The table lists 11 crystals that contain strontium with their elastic constant C44 and Poisson's ratio, all calculated with PET-MAD-S 1.6 in UPET.

| crystal | structure | C44 (GPa) | Poisson's ratio |
|---|---|---|---|
| BaSrCu2S2F2 | P4mm | 36.32 | 0.30 |
| Sr2CdPt | R3m | 13.91 | 0.35 |
| SrLaBi | I4/mmm | 24.14 | 0.24 |
| SrZnSi3 | I4mm | 51.47 | 0.31 |
| BaSrH4 | P4/mmm | 31.30 | 0.15 |
| BaSrBi | I4/mmm | 19.05 | 0.19 |
| SrGeO3 | cubic perovskite | 163.50 | 0.20 |
| SrZrSb2 | R-3m | 44.42 | 0.26 |
| SrCuAgSi | R3m | 22.22 | 0.28 |
| Sr2AsH | P4/mmm | 18.86 | 0.20 |
| Sr2Ag2PbAs | P-6m2 | 24.55 | 0.28 |

The elastic constant C44 is highest for SrGeO3 (163.50 GPa) and lowest for Sr2CdPt (13.91 GPa). Knowing the Poisson's ratio of a crystal in this set says little about its elastic constant C44.